Here we turn to 7 crystals of space group Pm. Their transverse speed of sound, Poisson's ratio and mean nearest-neighbour distance, as listed in the table, come from calculations with PET-OMat-S performed in UPET.

```
crystal      transverse speed of sound (km/s)  Poisson's ratio  mean nearest-neighbour distance (Å)
Ir4SiGe3                                2.336           0.3227                               2.4756
Ti2V2NiSi3                              3.979           0.2846                               2.4274
CoRu3Si3Ge                              3.423           0.2952                               2.4009
TaNi6Ir2Si3                             2.239           0.3779                               2.3847
MgCdCu2O4                               1.969           0.4056                               1.9917
AlGa3In2N6                              3.790           0.2604                               1.9780
Ge5SnN8                                 3.611           0.2952                               1.8660
```

Across these crystals, mean nearest-neighbour distance and Poisson's ratio appear to vary independently of one another. Of the crystals listed, Ir4SiGe3 has the largest mean nearest-neighbour distance, at 2.4756 Å, and Ge5SnN8 the smallest, at 1.8660 Å.